Chlorine-doped crystals: density of states near the Fermi level, distance to the site's neighbours and change in volume per atom

We report calculated density of states near the Fermi level, distance to the site's neighbours and change in volume per atom for 8 chlorine-doped crystals. Calculations used r2SCAN+D3(BJ) in the unnamed plane-wave code.

| crystal | crystal structure | defect | DOS within 0.4 eV of the Fermi level (states/eV per atom) | mean distance to neighbours (Å) | change in volume (%) |
|---|---|---|---|---|---|
| Ba3TiTa2O9 | P-3m1 | Cl-doped, cell of 45 atoms | 0.26 | 2.40 | 2.680 |
| TaMoSe2S2 | P-6m2 | Cl-doped, cell of 24 atoms | 0.26 | 2.58 | 0.369 |
| TiTaMo2S8 | Pmm2 | Cl-doped, cell of 48 atoms | 0.42 | 2.50 | 0.131 |
| TiS | WC type | Cl-doped, cell of 54 atoms | 0.27 | 2.50 | 0.119 |
| TaW2MoS8 | Pmm2 | Cl-doped, cell of 24 atoms | 0.12 | 2.49 | −0.064 |
| Ta2WMoS8 | Cm | Cl-doped, cell of 24 atoms | 0.31 | 2.51 | −0.132 |
| ZrTiSe4 | P2/m | Cl-doped, cell of 24 atoms | 0.37 | 2.68 | −0.175 |
| ZrTe2 | CdI2 type | Cl-doped, cell of 27 atoms | 0.26 | 2.73 | −0.653 |

The change in volume per atom of Cl-doped Ba3TiTa2O9, 2.680 %, is the maximum of the set. The minimum, −0.653 %, belongs to Cl-doped ZrTe2. The data show a general trend of distance to the site's neighbours falling with increasing change in volume per atom. Cl-doped TaMoSe2S2 deviates from this trend: its change in volume per atom (0.369 %) exceeds that of Cl-doped TaW2MoS8 (−0.064 %), yet its distance to the site's neighbours (2.58 Å) is larger than that of Cl-doped TaW2MoS8 (2.49 Å).